Band gaps for a set of crystals of space group Amm2 that contain oxygen

The band gaps given here for 13 crystals of space group Amm2 that contain oxygen are calculated values, obtained with PBEsol in GPAW. The geometries were taken from an earlier relaxation with PBE. Unlike the other columns, the mean atomic mass is derived directly from the formula rather than calculated.

\begin{tabular}{lrr}
\hline
crystal & band gap (eV) & mean atomic mass (u) \\
\hline
Hf2SnPbO6 & 2.237 & 77.9 \\
RbLaHf2O6 & 3.392 & 67.7 \\
BaCaCu2O4 & 0.000 & 46.1 \\
HfWO5 & 0.000 & 63.2 \\
CsNbO3 & 3.704 & 54.8 \\
TaPb2BiO6 & 1.723 & 90.0 \\
TiSnPb2O6 & 1.968 & 67.7 \\
Hf3TiO8 & 2.729 & 59.3 \\
MgZn3O4 & 1.170 & 35.6 \\
LaNbPb2O6 & 2.634 & 74.2 \\
ZrGeO3 & 2.432 & 42.4 \\
TiGeO3 & 2.050 & 33.7 \\
HfTiPb2O6 & 2.206 & 73.7 \\
\hline
\end{tabular}

In the present data, the mean atomic mass and the band gap are not related in any evident way.